## Calculated values of degree of spin polarisation near the Fermi level, Fermi velocity and net spin moment per atom across crystals of two elements

This data set lists the degree of spin polarisation near the Fermi level, Fermi velocity and net spin moment per atom of 12 crystals of two elements, all calculated with AM05 in SIESTA 5.4.2.

<table>
<tr><th>crystal</th><th>degree of spin polarisation (%)</th><th>mean Fermi velocity (×10⁵ m/s)</th><th>net moment per atom (μB)</th></tr>
<tr><td>Fe2Co (Fmmm)</td><td>31</td><td>3.491</td><td>2.240</td></tr>
<tr><td>Fe3Au (Cu3Au type)</td><td>69</td><td>3.554</td><td>1.949</td></tr>
<tr><td>Fe2Pd (Fmmm)</td><td>60</td><td>3.437</td><td>1.923</td></tr>
<tr><td>Fe2Ni (I4/mmm)</td><td>14</td><td>3.564</td><td>1.821</td></tr>
<tr><td>FePd (CsCl type)</td><td>84</td><td>2.653</td><td>1.704</td></tr>
<tr><td>MnBi (NiAs type)</td><td>2</td><td>5.340</td><td>1.700</td></tr>
<tr><td>MnFe2 (Fmmm)</td><td>43</td><td>3.053</td><td>1.632</td></tr>
<tr><td>CoAu (R-3m)</td><td>78</td><td>3.068</td><td>0.877</td></tr>
<tr><td>Ni3Au (Cu3Au type)</td><td>76</td><td>2.126</td><td>0.390</td></tr>
<tr><td>CrC (rock salt)</td><td>32</td><td>2.957</td><td>0.260</td></tr>
<tr><td>NiAu (R-3m)</td><td>62</td><td>2.907</td><td>0.171</td></tr>
<tr><td>TiCu (CsCl type)</td><td>2</td><td>2.079</td><td>0.118</td></tr>
</table>

Among the crystals listed, the largest net spin moment per atom belongs to Fe2Co (2.240 μB) and the smallest net spin moment per atom to TiCu (0.118 μB). The net spin moments per atom and Fermi velocities in the table broadly rise together, so that a crystal with a larger net spin moment per atom usually also has a higher Fermi velocity. An example that runs the other way is Fe2Co, whose net spin moment per atom of 2.240 μB is larger than the 1.700 μB of MnBi, while its Fermi velocity, 3.491 ×10⁵ m/s, is lower than the 5.340 ×10⁵ m/s found for MnBi. In addition, the data set shows FePd with a larger net spin moment per atom than CoAu (1.704 μB and 0.877 μB, respectively), and FePd still ends up with a lower Fermi velocity, 2.653 ×10⁵ m/s as opposed to 3.068 ×10⁵ m/s. Averaged over the 6 crystals that contain iron, the net spin moment per atom is 1.878 μB. For the remaining crystals the mean is 0.586 μB.